A table of minimum optical phonon frequency and shear modulus for crystals that contain nitrogen

Here we look at 9 crystals that contain nitrogen. For each one, the table gives the minimum optical phonon frequency and shear modulus, calculated with PBE using the unnamed plane-wave code.

```
crystal    structure  min. optical phonon at Γ (cm⁻¹)  shear modulus (GPa)
HfMoN2         P-3m1                              147               189.93
Nb3CN2         P-6m2                              153               182.15
Zr8CN7          C2/m                              122               154.37
HfVN2          P-6m2                              142               139.30
Sc2AlInN4         Cm                              144               122.10
Sc4GaN5         R-3m                               92               120.08
AlIn6N7         C2/m                             -245                97.14
Y2Sc3GaN6         R3                              121                49.87
La4N2O3         Pnnm                               12                26.69
```

Comparing any two crystals in the table, the one with the higher minimum optical phonon frequency will usually have the higher shear modulus too. This is a general pattern rather than a rule without exceptions. Sc2AlInN4 does not follow this pattern. Its minimum optical phonon frequency of 144 cm⁻¹ is higher than the 122 cm⁻¹ of Zr8CN7, yet its shear modulus, 122.10 GPa, is lower than that of Zr8CN7 (154.37 GPa). Among these crystals, the minimum optical phonon frequency is highest for Nb3CN2, where it reaches 153 cm⁻¹. It is lowest for AlIn6N7, at -245 cm⁻¹. Imaginary phonon frequencies are shown in the table as negative numbers. If one appears, we can conclude that the structure is not stable in the form given here.